### Computed Young's modulus, transverse speed of sound, formation energy and mean nearest-neighbour distance of selected crystals that contain rhodium

Calculations with PET-OMat-S in UPET 0.3.1 provide the Young's modulus, transverse speed of sound, formation energy and mean nearest-neighbour distance of the 13 crystals that contain rhodium compiled below.

```
crystal        structure  Young's modulus (GPa)  transverse speed of sound (km/s)  formation energy (eV/atom)  mean nearest-neighbour distance (Å)
Co7Rh               Fmmm                 221.65                              3.04                      0.0348                                2.468
Co9Rh               Amm2                 222.39                              3.08                      0.0104                                2.472
Al2Cu5Rh            R-3m                  89.24                              2.03                     -0.2336                                2.490
Co2Rh          CdI2 type                 264.78                              3.23                      0.0706                                2.502
Al2CoRh             C2/m                 165.76                              3.06                     -0.4859                                2.518
Nb5VCoRh            Pmm2                 228.41                              3.19                     -0.1337                                2.585
Ti3AlCoNiRh2        Amm2                  97.27                              2.18                     -0.6227                                2.603
CuRh2Sn          Heusler                 173.76                              2.46                     -0.3393                                2.690
Zr2Rh3Mo            R-3m                 184.12                              2.68                     -0.5199                                2.699
Ti5Al10Rh           P4mm                 170.82                              4.12                     -0.4717                                2.752
NbRh3         Cu3Au type                 343.13                              3.48                     -0.5081                                2.757
HfRh3         Cu3Au type                 275.98                              2.84                     -0.7457                                2.785
Hf2GaRh             Pmmm                  79.59                              1.52                     -0.5910                                2.857
```

The lowest formation energy in the table is that of HfRh3 (-0.7457 eV/atom), and the highest formation energy is that of Co2Rh (0.0706 eV/atom). In most cases, the mean nearest-neighbour distance is smaller where the formation energy is higher. Comparing Ti5Al10Rh with Ti3AlCoNiRh2 gives a counterexample. The formation energy of Ti5Al10Rh (-0.4717 eV/atom) exceeds that of Ti3AlCoNiRh2 (-0.6227 eV/atom), while the mean nearest-neighbour distance of Ti5Al10Rh (2.752 Å) is larger than that of Ti3AlCoNiRh2 (2.603 Å). The 6 crystals that contain cobalt have a mean formation energy of -0.1878 eV/atom, the others one of -0.4870 eV/atom.